### Maximum zone-centre phonon frequency without LO shift, elastic constant C11 and lattice parameter a in a set of crystals of space group P3m1 that contain carbon

Using UPET with PET-OMAD-S, the maximum zone-centre phonon frequency without LO shift, elastic constant C11 and lattice parameter a of 9 crystals of space group P3m1 that contain carbon were calculated, and they are listed in the following table.

```
crystal      max. phonon at Γ, no LO shift (cm⁻¹)  C11 (GPa)  a (Å)
Ti3Nb3Al2C4                                655.33     316.63  3.075
TaGeSnC                                    673.55     125.74  3.297
Si5GeC4                                    871.65     325.52  3.038
Si3SnPbC3                                  832.58     235.36  3.208
ZrHf3Al2C2                                 595.71     246.13  3.255
TaV2WCN3                                   707.65     548.80  2.818
TiTa4WC6                                   708.99     495.97  3.117
NbSi3C4                                    865.93     382.99  3.135
Nb2VCN2                                    664.10     466.08  3.026
```

The elastic constant C11 and the lattice parameter a tend to move in opposite directions: a higher elastic constant C11 usually goes with a smaller lattice parameter a. TiTa4WC6 goes against this tendency: its elastic constant C11 is higher than that of Si5GeC4 (495.97 GPa against 325.52 GPa), yet its lattice parameter a is larger (3.117 Å against 3.038 Å). Another exception is found for NbSi3C4. With 382.99 GPa, its elastic constant C11 is higher than the 316.63 GPa of Ti3Nb3Al2C4, but its lattice parameter a (3.135 Å) is larger than that of Ti3Nb3Al2C4 (3.075 Å).